## Computed transverse speed of sound, lattice parameter a and elastic constant C11 for crystals with the rock-salt structure

All entries in the table come from PET-MAD-S 1.6+D3(BJ) calculations in UPET and give the transverse speed of sound, lattice parameter a and elastic constant C11 of 7 crystals with the rock-salt structure.

| crystal | transverse speed of sound (km/s) | a (Å) | C11 (GPa) |
|---|---|---|---|
| SrTe | 2.176 | 6.647 | 88 |
| MgTe | 2.580 | 5.905 | 96 |
| SrSe | 2.629 | 6.233 | 109 |
| CaSe | 3.047 | 5.904 | 120 |
| SrS | 3.146 | 6.015 | 126 |
| SrO | 3.477 | 5.144 | 187 |
| CaS | 4.032 | 5.671 | 142 |

Across the table, a higher elastic constant C11 and a higher transverse speed of sound generally occur together. SrO runs against this trend: its elastic constant C11 is higher than that of CaS (187 GPa against 142 GPa), yet its transverse speed of sound is lower (3.477 km/s against 4.032 km/s).

Replacing one element by the next member down its group lowers the transverse speed of sound each time (SrO 3.477 km/s, SrS 3.146 km/s, SrSe 2.629 km/s, SrTe 2.176 km/s). CaS has the highest transverse speed of sound (4.032 km/s) and SrTe the lowest transverse speed of sound (2.176 km/s).